We ran PBEsol calculations in CP2K 2026.2 for 8 crystals that contain lanthanum and report their volume per atom and band gap in the following table.

```
crystal             volume per atom (Å³)  band gap (eV)
La4Bi3Sb (Pm-3m)                   35.53          0.000
LaCuS2 (R-3m)                      29.23          2.078
La3Pt2 (R-3)                       27.28          0.000
NaLaTi2Se6 (Amm2)                  24.69          0.000
LaGa2 (I4_1/amd)                   23.15          0.000
La2FeCoSi2 (P-4m2)                 19.44          0.000
La2HS2F (P-6m2)                    18.41          1.723
RbLaSn2O6 (P4/mmm)                 14.05          0.768
```

The volume per atom ranges from 14.05 Å³ for RbLaSn2O6 to 35.53 Å³ for La4Bi3Sb. The volume per atom does not follow the band gap in any clear way in this set. Keep in mind that PBEsol usually gives band gaps that are smaller than measured. These results say nothing about whether every crystal listed can actually be made. Some of them exist only on paper.